Maximum shift of a host atom, defect formation energy and outward shift of the neighbours of point defects in crystals that contain nitrogen

For 13 point defects in crystals that contain nitrogen I calculated the maximum shift of a host atom, defect formation energy and outward shift of the neighbours with MACE-MPA-0, running the calculations in MACE. The table lists the results.

```
crystal     crystal structure                                                                         defect  max. shift of a host atom (Å)  defect formation energy (eV)  mean outward shift of neighbours (Å)
AlBN2                   P-4m2                                             Al-on-B antisite, cell of 32 atoms                          0.224                          −0.9                                   0.2
AlGaB2N4                 P3m1                               Al-on-B antisite (4-fold site), cell of 32 atoms                          0.178                          −0.8                                   0.2
MgGa2GeN4                Pmm2                                            Mg-on-Ge antisite, cell of 32 atoms                          0.177                           0.6                                   0.1
Zr4Hf4C3N5                 Cm                                     Hf vacancy (site 4 of 4), cell of 31 atoms                          0.141                           5.4                                   0.1
ZrHf2CN2                 P3m1                             Hf vacancy (next to 3 C and 3 N), cell of 23 atoms                          0.107                           4.8                                   0.1
Zr6CN3                     R3                                      N vacancy (site 2 of 3), cell of 29 atoms                          0.072                           3.8                                   0.1
HfNbCN                  P-6m2                                                   Hf vacancy, cell of 31 atoms                          0.066                           4.7                                   0.1
Sc3AlIn2N6                 Cm                      N vacancy (next to 2 Al, 1 In and 3 Sc), cell of 35 atoms                          0.673                           2.4                                   0.0
Zr2HfN3                  Cmcm                            N vacancy (next to 2 Hf and 4 Zr), cell of 23 atoms                          0.073                           3.1                                   0.0
HfWN2                   P-6m2                                                   Hf vacancy, cell of 35 atoms                          0.093                          −0.1                                   0.0
Sn3N4                    P31c                                     Sn vacancy (site 1 of 2), cell of 27 atoms                          0.632                           7.7                                   0.0
Si2Ge3SnN8                 Pm                                      N vacancy (site 8 of 8), cell of 27 atoms                          0.108                           2.1                                   0.0
MgGeN2                   P3m1  Ge-on-Mg antisite, +1.6% biaxial strain in the (0001) plane, cell of 36 atoms                          0.208                           1.0                                  −0.2
```

- In this table I see no clear relation between the defect formation energy and the maximum shift of a host atom.
- The maximum shift of a host atom is largest for the N vacancy in Sc3AlIn2N6, at 0.673 Å, and smallest for the Hf vacancy in HfNbCN, at 0.066 Å.
- Of the crystals in the table, 3 contain aluminium. Their mean maximum shift of a host atom is 0.358 Å, while the others average 0.168 Å.

For the defects, the charge is zero and the reference for exchanged atoms is the pure elements.